Calculated formation energy, lattice parameter a and maximum zone-centre phonon frequency without LO shift of crystals with the cubic Laves structure

SevenNet calculations with SevenNet-0 gave the formation energy, lattice parameter a and maximum zone-centre phonon frequency without LO shift of the 10 crystals with the cubic Laves structure tabulated below.

| crystal | formation energy (eV/atom) | a (Å) | max. phonon at Γ, no LO shift (cm⁻¹) |
|---|---|---|---|
| Co2W | -0.099 | 6.635 | 402.3 |
| Co2Mo | -0.068 | 6.648 | 396.5 |
| TaCo2 | -0.245 | 6.732 | 310.7 |
| MgCu2 | -0.148 | 7.024 | 285.3 |
| MgRu2 | 0.033 | 7.289 | 366.2 |
| ThNi2 | -0.404 | 7.313 | 202.7 |
| MgZn2 | -0.124 | 7.397 | 257.9 |
| MgAu2 | -0.343 | 7.794 | 223.5 |
| KSn2 | -0.224 | 9.220 | 94.2 |
| KPb2 | -0.197 | 9.613 | 77.9 |

Crystals with a higher formation energy mostly have a higher maximum zone-centre phonon frequency without LO shift. KPb2 and MgAu2 run against the tendency. KPb2 has the higher formation energy, -0.197 eV/atom against -0.343 eV/atom, yet the lower maximum zone-centre phonon frequency without LO shift, 77.9 cm⁻¹ against 223.5 cm⁻¹. The highest formation energy belongs to MgRu2 (0.033 eV/atom), the lowest formation energy to ThNi2 (-0.404 eV/atom).